Table: lattice parameter b, minimum optical phonon frequency and Young's modulus for crystals of space group I2_12_12_1

Here are the calculated lattice parameter b, minimum optical phonon frequency and Young's modulus for 10 crystals of space group I2_12_12_1, obtained with PET-OMAD-S in UPET.

| crystal | b (Å) | min. optical phonon at Γ (cm⁻¹) | Young's modulus (GPa) |
|---|---|---|---|
| SiGePbN4 | 7.1953 | 68.1 | 160 |
| SiGeSnN4 | 7.0277 | 100.5 | 199 |
| AlGaBiAs | 6.0202 | 43.4 | 69 |
| AlGaSbAs | 5.9105 | 67.2 | 83 |
| MgSiAsP | 5.8724 | 86.4 | 69 |
| ZnPbAsP | 5.8198 | 41.4 | 57 |
| CdSiAsP | 5.8090 | 49.3 | 87 |
| GeSeS | 5.7279 | 47.2 | 32 |
| GaCuTeS | 5.6585 | 52.0 | 72 |
| ZnSnSeC | 5.2287 | 92.7 | 98 |

Of the crystals in the table, SiGeSnN4 has the highest Young's modulus, 199 GPa, and GeSeS the lowest Young's modulus, 32 GPa. On the whole, the Young's modulus is higher where the minimum optical phonon frequency is higher.

An exception is MgSiAsP: its minimum optical phonon frequency is higher than that of CdSiAsP (86.4 cm⁻¹ against 49.3 cm⁻¹), yet its Young's modulus is lower (69 GPa against 87 GPa). The minimum optical phonon frequency of SiGePbN4 is 68.1 cm⁻¹, that of AlGaSbAs 67.2 cm⁻¹, almost equal. Their Young's moduli differ clearly, 160 GPa against 83 GPa.